The table holds maximum atomic spin moment and maximum gap near the Fermi level for 9 point defects in crystals that contain oxygen. The values come from RPBE calculations run in SIESTA. The crystal structures were relaxed beforehand with LDA.

<table>
<tr><th>crystal</th><th>crystal structure</th><th>defect</th><th>max. spin moment of an atom (μB)</th><th>max. gap near the Fermi level (eV)</th></tr>
<tr><td>Sr3Ca2O5</td><td>C2/m</td><td>O vacancy (next to 1 Ca and 5 Sr), cell of 29 atoms</td><td>0.00</td><td>2.9</td></tr>
<tr><td>BaTiO3</td><td>Amm2</td><td>Ti vacancy, +2.4% biaxial strain in the (001) plane, cell of 29 atoms</td><td>0.39</td><td>2.5</td></tr>
<tr><td>LaYO3</td><td>P2_1/m</td><td>La vacancy, cell of 29 atoms</td><td>0.41</td><td>4.0</td></tr>
<tr><td>YInCdO4</td><td>R3m</td><td>In vacancy, cell of 27 atoms</td><td>0.51</td><td>1.6</td></tr>
<tr><td>SnSiO4</td><td>Pc</td><td>B-doped, cell of 24 atoms</td><td>0.53</td><td>1.4</td></tr>
<tr><td>LaAlO3</td><td>R-3c</td><td>8.33% N</td><td>0.59</td><td>2.6</td></tr>
<tr><td>TaNbO5</td><td>Pmn2_1</td><td>5% N</td><td>0.79</td><td>0.4</td></tr>
<tr><td>Ba3ZrHf2O9</td><td>P4/mmm</td><td>V-doped, cell of 30 atoms</td><td>0.90</td><td>1.3</td></tr>
<tr><td>KLiMnO2</td><td>C2/m</td><td>Li vacancy, cell of 29 atoms</td><td>4.20</td><td>0.7</td></tr>
</table>

- The largest maximum gap near the Fermi level in the table belongs to the La vacancy in LaYO3 (4.0 eV), the smallest to TaNbO5 with 5% N (0.4 eV).
- Maximum gap near the Fermi level and maximum atomic spin moment tend to move in opposite directions in this table.
- An exception: LaAlO3 with 8.33% N, with maximum gap near the Fermi level 2.6 eV, has a maximum atomic spin moment of 0.59 μB, while the In vacancy in YInCdO4, with maximum gap near the Fermi level 1.6 eV, has 0.51 μB. So LaAlO3 with 8.33% N has the larger maximum gap near the Fermi level, but its maximum atomic spin moment is larger.